In this experiment the minimum direct gap and ionisation energy of 11 films with (10-10) faces that contain sulfur were computed with HSE06, and VASP 6.6.1 was used for all runs. The table collects the results. The geometries come from a prior relaxation with PBEsol, a method other than the one used for the properties.

```
crystal,crystal structure,film,minimum direct gap (eV),ionisation energy (eV)
Al2S3(10-10),R-3c,7.0 Å,3.3,6.9
ZnS(10-10),–,"10 Å, S at the surface",3.5,6.6
CdS(10-10),wurtzite,14.3 Å,2.4,6.5
Zn3Se2S(10-10),–,"10 Å, S at the surface",3.1,6.5
Cd3Se2S(10-10),–,"11 Å, S at the surface",2.2,6.4
Cd4Se3S(10-10),–,"15 Å, S at the surface",2.1,6.4
HgS(10-10),P6_3mc,10.8 Å,0.8,5.5
Pb6SeS5(10-10),P-3m1,3.6 Å,1.6,4.9
Sn2PbSe2S(10-10),P-3m1,3.6 Å,0.7,4.8
Zn3TeS2(10-10),–,"10 Å, Te at the surface",1.8,4.8
Sn3Se2S(10-10),P-3m1,10.8 Å,0.5,4.6
```

The ionisation energy spans from 4.6 eV for Sn3Se2S(10-10) to 6.9 eV for Al2S3(10-10). Crystals with a higher ionisation energy tend to have a larger minimum direct gap as well. Compare HgS(10-10) with Zn3TeS2(10-10): although HgS(10-10) has the higher ionisation energy, 5.5 eV as opposed to 4.8 eV, its minimum direct gap (0.8 eV) is smaller than that of Zn3TeS2(10-10) (1.8 eV). Averaged over the 3 crystals that contain cadmium, the ionisation energy is 6.4 eV, and over the remaining ones it is 5.6 eV.